**Calculated band gaps for crystals of three elements**

The table lists the band gaps of 16 crystals of three elements, calculated with r2SCAN+rVV10 in the unnamed plane-wave code. The crystal structures were relaxed with PBE+D3(BJ) beforehand. No calculation is needed for the mean atomic mass, which the formula fixes.

```
crystal   structure  band gap (eV)  mean atomic mass (u)
MnBi2Te4       R-3m          0.525                 140.5
CrMoS6           Pm          0.186                  42.5
TaSnSe4        P2/m          0.000                 102.6
Re3Se4Cl        P-1          1.127                 113.7
AlAgTe2        Amm2          0.000                  97.5
WMoS4          C2/m          0.897                  68.0
HfVS4          P2/m          0.000                  59.6
FeCoO4         P2/m          0.000                  29.8
AlBP2          Amm2          0.000                  24.9
AlBAs2         Amm2          0.000                  46.9
LiNb2O5        Pmmn          0.000                  34.1
CrMoO6           Pm          2.256                  30.5
TiBiO3          R-3          1.039                  61.0
VBrO           Pmmn          0.161                  48.9
AlBN2          Amm2          2.700                  16.5
NiPS3          C2/m          0.654                  37.2
```

In this table, the mean atomic mass and the band gap show no clear relation.